**Minimum direct gaps for a set of crystals of space group R3**

Here are the minimum direct gaps I calculated for 13 crystals of space group R3, using HSEsol as implemented in VASP 6.6.1. Before these calculations, the structures were relaxed with PBE. The mean atomic mass is listed only for reference, since it follows from the formula rather than from the calculations. Whether all of these crystals can be made is not something these calculations can tell, and some of them exist only on paper so far.

\begin{tabular}{lrr}
\hline
crystal & mean atomic mass (u) & minimum direct gap (eV) \\
\hline
MgCdSn2O6 & 47.01 & 3.139 \\
ZrFe2PbO6 & 50.61 & 2.788 \\
ScBi3O6 & 76.79 & 3.287 \\
Li2HfWO6 & 47.22 & 4.426 \\
Li2ZrWO6 & 38.49 & 4.496 \\
ScAl2GaO6 & 26.46 & 5.886 \\
Sc5AlN6 & 27.98 & 2.946 \\
Sc3AlO6 & 25.78 & 6.275 \\
NaH6SO6F & 11.74 & 6.791 \\
AlGa3O6 & 33.21 & 4.858 \\
Y3AlO6 & 38.97 & 6.134 \\
AlIn3O6 & 46.74 & 3.103 \\
AlB5N6 & 13.76 & 6.909 \\
\hline
\end{tabular}

The minimum direct gap tends to move opposite to the mean atomic mass, in the sense that crystals whose mean atomic mass is higher mostly have a smaller minimum direct gap. Li2HfWO6 and Sc5AlN6 go against the trend. With a mean atomic mass of 47.22 u, Li2HfWO6 lies above Sc5AlN6 at 27.98 u, while its minimum direct gap is larger, at 4.426 eV against 2.946 eV. AlB5N6 comes out with the largest minimum direct gap in the table (6.909 eV), and ZrFe2PbO6 with the smallest minimum direct gap (2.788 eV).